Crystals that contain lead, calculated formation energy, band gap and mean nearest-neighbour distance

The formation energy, band gap and mean nearest-neighbour distance of 13 crystals that contain lead were calculated with PBE in VASP and are listed below. Mean atomic mass: taken from the formula, not from the calculations. These calculations do not show whether all of these crystals can be made. Some of them exist only on paper.

```
crystal        structure  formation energy (eV/atom)  band gap (eV)  mean atomic mass (u)  mean nearest-neighbour distance (Å)
Mo3Ge2PbC2          Cmm2                       0.660            0.0                 83.04                                 2.22
Hg3PbTe2Se2           Pm                      -0.198            0.2                152.76                                 2.78
ZnPb2Te3           P-3m1                      -0.294            0.0                143.76                                 3.10
Pb4SeS3             R-3m                      -0.549            0.5                125.49                                 3.02
RuPbO4              Cmmm                      -0.870            0.0                 62.04                                 2.03
GeSnPb2Cl8          P2/m                      -0.993            2.6                 74.11                                 2.93
GeSnPb2Cl8            Pm                      -1.037            2.9                 74.11                                 2.70
Ba3Sr3Pb2SO        I-42m                      -1.203            0.0                113.73                                 2.95
Cs3Rb5Pb2Cl12        R32                      -1.792            4.4                 75.72                                 3.11
LaAlSnPbO6         F-43m                      -2.276            3.2                 58.78                                 2.11
ZrHf2Pb3O9            Pm                      -2.557            2.6                 80.92                                 2.12
ZrAl2PbO6           Imm2                      -2.592            2.4                 44.84                                 1.98
Ca3PbF8            Pm-3m                      -3.530            5.1                 39.95                                 2.43
```

The band gap tends to be smaller where the formation energy is higher. An exception: the formation energy of Pb4SeS3 is higher than that of Ba3Sr3Pb2SO (-0.549 eV/atom against -1.203 eV/atom), but its band gap is larger (0.5 eV against 0.0 eV).